Using VASP 6.6.1 at the r2SCAN level, we calculated the density of states near the Fermi level and maximum atomic spin moment of 10 films with (10-10) faces. The results are tabulated below. Before these calculations, all structures had been relaxed with PBEsol.

| crystal | crystal structure | film | DOS within 0.2 eV of the Fermi level (states/eV per atom) | max. spin moment of an atom (μB) |
|---|---|---|---|---|
| CrTe(10-10) | NiAs type | 7.0 Å | 0.198 | 3.92 |
| Ba2TiMnTeSe5(10-10) | – | 12 Å, Te at the surface | 0.269 | 3.16 |
| MnBi(10-10) | NiAs type | 14.6 Å | 0.374 | 3.90 |
| Mn3Sb2P(10-10) | – | 10 Å, P at the surface | 0.392 | 3.69 |
| AlCo(10-10) | R-3m | 4.6 Å | 0.412 | 1.71 |
| Fe5Si2Ge3(10-10) | – | 7 Å, Si at the surface | 0.518 | 2.59 |
| FeGe(10-10) | P6/mmm | 15.6 Å | 0.539 | 2.34 |
| Fe5Ge3Pb2(10-10) | – | 7 Å, Pb at the surface | 0.643 | 2.48 |
| Mn3Ga(10-10) | P6_3/mmc | 8.8 Å | 0.785 | 3.44 |
| InNi3(10-10) | P6_3/mmc | 9.1 Å | 0.847 | 0.59 |

InNi3(10-10) tops the table for density of states near the Fermi level with 0.847 states/eV per atom, while CrTe(10-10) comes last with 0.198 states/eV per atom. Crystals with a larger maximum atomic spin moment generally have a lower density of states near the Fermi level, although the trend is not without exceptions. For Mn3Ga(10-10) and AlCo(10-10) the pattern is reversed: Mn3Ga(10-10) has the larger maximum atomic spin moment (3.44 μB vs 1.71 μB) but the higher density of states near the Fermi level (0.785 states/eV per atom vs 0.412 states/eV per atom).